# Crystals of three elements: formation energy, density and mean nearest-neighbour distance

We calculate the formation energy, density and mean nearest-neighbour distance of 12 crystals of three elements with SevenNet-l3i5 in SevenNet and collect the values in the table below.

<table>
<tr><th>crystal</th><th>structure</th><th>formation energy (eV/atom)</th><th>density (g/cm³)</th><th>mean nearest-neighbour distance (Å)</th></tr>
<tr><td>Al2GaBi3</td><td>Imm2</td><td>0.0581</td><td>6.2</td><td>2.794</td></tr>
<tr><td>HfVMo2</td><td>P2/m</td><td>0.0372</td><td>10.5</td><td>2.675</td></tr>
<tr><td>GaIn2Sb3</td><td>P3m1</td><td>-0.1114</td><td>5.3</td><td>2.789</td></tr>
<tr><td>MnFeAs</td><td>P-62m</td><td>-0.2580</td><td>7.9</td><td>2.418</td></tr>
<tr><td>Ga4SbAs3</td><td>Cm</td><td>-0.2625</td><td>5.1</td><td>2.515</td></tr>
<tr><td>FeNi3Si4</td><td>R3</td><td>-0.4984</td><td>6.3</td><td>2.359</td></tr>
<tr><td>SrLiSn</td><td>P6_3/mmc</td><td>-0.5461</td><td>4.1</td><td>3.106</td></tr>
<tr><td>Ni3PtSi4</td><td>Pm</td><td>-0.5600</td><td>7.8</td><td>2.310</td></tr>
<tr><td>BeCu4O6</td><td>R-3m</td><td>-0.7532</td><td>4.6</td><td>1.894</td></tr>
<tr><td>Mg2PCl</td><td>P3m1</td><td>-1.0817</td><td>2.2</td><td>2.492</td></tr>
<tr><td>Sc3CuO</td><td>Pm-3m</td><td>-1.3976</td><td>4.4</td><td>2.341</td></tr>
<tr><td>MgZnO2</td><td>R-3m</td><td>-2.0026</td><td>5.1</td><td>2.137</td></tr>
</table>

- Crystals with a higher formation energy mostly have a larger mean nearest-neighbour distance as well.
- HfVMo2 and SrLiSn go against this tendency: HfVMo2 has the higher formation energy (0.0372 eV/atom against -0.5461 eV/atom), yet its mean nearest-neighbour distance is smaller (2.675 Å against 3.106 Å).
- SrLiSn has the largest mean nearest-neighbour distance in the table, 3.106 Å, and BeCu4O6 the smallest, 1.894 Å.